Calculated density of states near the Fermi level and mean nearest-neighbour distance of crystals that contain arsenic

Calculations with PBEsol in GPAW 26.7.0 supplied the density of states near the Fermi level and mean nearest-neighbour distance shown below for 16 crystals that contain arsenic.

```
crystal,structure,DOS within 0.2 eV of the Fermi level (states/eV per atom),mean nearest-neighbour distance (Å)
NaHgAs,P4/nmm,0.13,2.88
Ba2CuAuAs2,P-6m2,0.14,2.84
Hg3As2,Pn-3m,0.44,2.79
ScAs,P6_3/mmc,0.07,2.66
Ga2InSb2As,I-4m2,0.39,2.61
GaIn2SbAs2,P3m1,0.06,2.58
Li4SiSnAs4,Amm2,0.26,2.55
Mg2CdCu3As4,P-42m,0.45,2.50
KCo2As2,I4/mmm,0.45,2.50
RuAs,Pnma,0.66,2.45
CoAgSi2As2,R3m,0.45,2.42
HgRuAs2,R3m,0.81,2.39
Cu2AsCl,P3m1,0.38,2.35
MgSiAsP,R3m,0.38,2.35
Ga2BSb2As,Imm2,0.08,2.33
B4AsN3,Pmm2,0.05,1.65
```

Across the table, the mean nearest-neighbour distance does not follow the density of states near the Fermi level in any evident way. No crystal in the table exceeds the density of states near the Fermi level of HgRuAs2, which is 0.81 states/eV per atom, and none falls below that of B4AsN3, which is 0.05 states/eV per atom.